We calculated minimum direct gap and lattice parameter a for 7 crystals of space group P6_3mc that contain sulfur. The method was LDA, and the program was VASP 6.6.1.

```
crystal,minimum direct gap (eV),a (Å)
MgS,3.4,3.97
CdS,1.0,4.09
ZnS,2.2,3.75
WTeS,1.5,3.30
WSeS,1.8,3.19
MoSeS,1.7,3.19
MoTeS,1.3,3.30
```

Between the minimum direct gap and the lattice parameter a, this table shows no clear connection.